For 18 crystals that contain zinc, we calculated the band gap, effective hole mass and effective electron mass with r2SCAN, using GPAW. The results are collected in the table. Before these calculations, the structures had been relaxed with another method, PBEsol. Unlike the other columns, the mean atomic mass comes straight from the formula and not from the calculations. Calculations of this kind do not tell us whether all of these crystals can be made. Some of them exist only on paper.

```
crystal,structure,band gap (eV),mean atomic mass (u),hole mass (mₑ),electron mass (mₑ)
ZnBeS2,P-4m2,3.5,34.63,0.5,0.41
SrZn2P2,P-3m1,1.1,56.07,0.2,0.33
ZnAl4CdO8,F-43m,3.9,29.55,0.9,0.35
ZnCdHg2Te4,I-42m,0.5,136.17,0.1,0.04
Zn2CdHgSe4,P3m1,0.7,94.96,0.2,0.08
ZnPbO2,P4/nmm,0.7,76.14,0.8,0.29
ZnO,wurtzite,1.2,40.69,0.6,0.19
MgZn3Te4,I-42m,2.1,91.36,0.3,0.15
Zn4SeS3,Pm,2.5,54.58,0.4,0.19
Na2Zn2SeC,P4mm,0.9,44.62,0.8,0.15
Zn2CdTeS2,P3m1,0.7,72.48,0.3,0.16
ZnSiN2,R-3m,2.9,30.37,0.7,0.42
MgZn3Se4,I-42m,2.2,67.04,0.3,0.15
ZnGa2S4,I-4,3.0,47.58,0.5,0.25
MgZnGe2O6,R3,3.7,33.09,2.2,0.30
MgZnGeSnO6,R3,3.1,37.70,2.3,0.28
Li4Zn4As3P,P-43m,1.3,45.42,0.2,0.29
MnZnS2,R3m,1.0,46.11,0.5,1.30
```

The effective hole mass ranges from 0.1 mₑ for ZnCdHg2Te4 to 2.3 mₑ for MgZnGeSnO6. Crystals with a higher mean atomic mass tend to have a smaller effective hole mass. Not every pair fits. Take ZnPbO2 (mean atomic mass 76.14 u, effective hole mass 0.8 mₑ) and Li4Zn4As3P (mean atomic mass 45.42 u, effective hole mass 0.2 mₑ): ZnPbO2 has the higher mean atomic mass, yet its effective hole mass is larger.